## Mean nearest-neighbour distance and density of states near the Fermi level for a set of films with (0001) faces

The following table covers 18 films with (0001) faces. The mean nearest-neighbour distance and density of states near the Fermi level given there were calculated in VASP with PBE.

| crystal | crystal structure | film | mean nearest-neighbour distance (Å) | DOS within 0.2 eV of the Fermi level (states/eV per atom) |
|---|---|---|---|---|
| Co2Cu(0001) | – | 12 Å, Cu at the surface | 2.45 | 0.8 |
| Hf5Ga4Sn6(0001) | – | 13 Å, Ga at the surface | 2.89 | 0.6 |
| Sc(0001) | hcp | 20.6 Å | 3.18 | 2.4 |
| Hf(0001) | hcp | 22.7 Å | 3.06 | 1.0 |
| ZrTa(0001) | – | 8 Å, Ta at the surface | 2.82 | 1.6 |
| Co(0001) | – | 12 Å, Co at the surface | 2.43 | 0.9 |
| Co5Ag2(0001) | – | 14 Å, Ag at the surface | 2.45 | 0.8 |
| NiAg2(0001) | – | 14 Å, Ni at the surface | 2.76 | 1.2 |
| HfSn2(0001) | – | 13 Å, Sn at the surface | 2.98 | 0.6 |
| Fe4Co(0001) | R-3m | 4.1 Å | 2.30 | 0.9 |
| MgAl2(0001) | CdI2 type | 7.2 Å | 2.98 | 0.6 |
| Ti3Sn(0001) | P6_3/mmc | 7.1 Å | 2.87 | 2.0 |
| Pb(0001) | hcp | 11.9 Å | 3.45 | 0.5 |
| Mn3Ge(0001) | P6_3/mmc | 4.2 Å | 2.48 | 1.2 |
| NbW4(0001) | R-3m | 4.6 Å | 2.51 | 1.1 |
| LiAg2(0001) | P-3m1 | 6.8 Å | 2.73 | 0.3 |
| Pt2Rh(0001) | CdI2 type | 6.8 Å | 2.74 | 2.2 |
| Pd(0001) | hcp | 9.3 Å | 2.77 | 2.4 |

The density of states near the Fermi level does not follow the mean nearest-neighbour distance in any clear way here. The mean nearest-neighbour distance is 2.76 Å for NiAg2(0001) and 2.73 Å for LiAg2(0001), practically the same. The density of states near the Fermi level, by contrast, is 1.2 states/eV per atom and 0.3 states/eV per atom respectively.